## Fermi velocity, maximum zone-centre phonon frequency without LO shift, density and lattice parameter a of crystals with the rock-salt structure, calculated values

Listed in this table are 7 crystals with the rock-salt structure, together with their Fermi velocity, maximum zone-centre phonon frequency without LO shift, density and lattice parameter a. All values were calculated with AM05 using SIESTA 5.4.2.

| crystal | mean Fermi velocity (×10⁵ m/s) | max. phonon at Γ, no LO shift (cm⁻¹) | density (g/cm³) | a (Å) |
|---|---|---|---|---|
| YSe | 8.628 | 212 | 5.96 | 5.72 |
| NiH | 4.302 | 658 | 8.05 | 3.67 |
| YS | 9.205 | 298 | 4.92 | 5.47 |
| TaC | 9.785 | 569 | 14.69 | 4.43 |
| HfN | 11.306 | 502 | 14.01 | 4.50 |
| TiN | 7.379 | 537 | 5.49 | 4.21 |
| ZrN | 10.580 | 495 | 7.38 | 4.56 |

At the upper end of the range in maximum zone-centre phonon frequency without LO shift stands NiH, with 658 cm⁻¹. At the lower end stands YSe, with 212 cm⁻¹. As a rule, the maximum zone-centre phonon frequency without LO shift and the lattice parameter a move in opposite directions in this table, although individual crystals may depart from this. Compare TaC and TiN: the maximum zone-centre phonon frequency without LO shift is higher for TaC (569 cm⁻¹ against 537 cm⁻¹), whereas the lattice parameter a of TaC is larger (4.43 Å against 4.21 Å). This does not follow the tendency. Replacing one element by the next heavier member of its group does not alter the maximum zone-centre phonon frequency without LO shift in a consistent direction, as TiN 537 cm⁻¹, ZrN 495 cm⁻¹, HfN 502 cm⁻¹ shows.